### Crystals that contain hafnium: calculated band gaps

Here we look at 14 crystals that contain hafnium. Their band gaps, given in the table, come from calculations with HSE06 carried out in VASP. The calculations were done on structures relaxed beforehand with a separate method, r2SCAN. The mean atomic mass is fixed by the formula, so it is not among the calculated results.

<table>
<tr><th>crystal</th><th>structure</th><th>mean atomic mass (u)</th><th>band gap (eV)</th></tr>
<tr><td>HfSnPb2O6</td><td>C2/m</td><td>80.8</td><td>3.448</td></tr>
<tr><td>LaHfNO2</td><td>Pmma</td><td>72.7</td><td>2.280</td></tr>
<tr><td>Sr2HfPbO6</td><td>Fm-3m</td><td>65.7</td><td>4.208</td></tr>
<tr><td>Hf3SnO8</td><td>Amm2</td><td>65.2</td><td>4.672</td></tr>
<tr><td>Sr3Hf2SnO9</td><td>P4/mmm</td><td>58.8</td><td>4.628</td></tr>
<tr><td>ZrHf2TiO8</td><td>P-42m</td><td>52.0</td><td>5.118</td></tr>
<tr><td>HfTiO4</td><td>P4/nbm</td><td>48.4</td><td>4.636</td></tr>
<tr><td>HfSi2C3</td><td>P6_3mc</td><td>45.1</td><td>1.734</td></tr>
<tr><td>HfSiO4</td><td>P-6m2</td><td>45.1</td><td>6.321</td></tr>
<tr><td>Zr2HfTiO8</td><td>Amm2</td><td>44.7</td><td>4.347</td></tr>
<tr><td>Ca3HfSnO7</td><td>I4mm</td><td>44.1</td><td>4.724</td></tr>
<tr><td>HfTi2SiC4</td><td>P3m1</td><td>43.8</td><td>1.383</td></tr>
<tr><td>HfSi2SnO8</td><td>Cmmm</td><td>40.1</td><td>4.751</td></tr>
<tr><td>HfTi2SiO8</td><td>Pm</td><td>35.9</td><td>3.342</td></tr>
</table>

The band gap ranges from 1.383 eV for HfTi2SiC4 up to 6.321 eV for HfSiO4. The band gap does not follow the mean atomic mass in any obvious way here. The crystals HfSi2C3 and Zr2HfTiO8 have nearly the same mean atomic mass, 45.1 u and 44.7 u, yet their band gap differs clearly: 1.734 eV against 4.347 eV.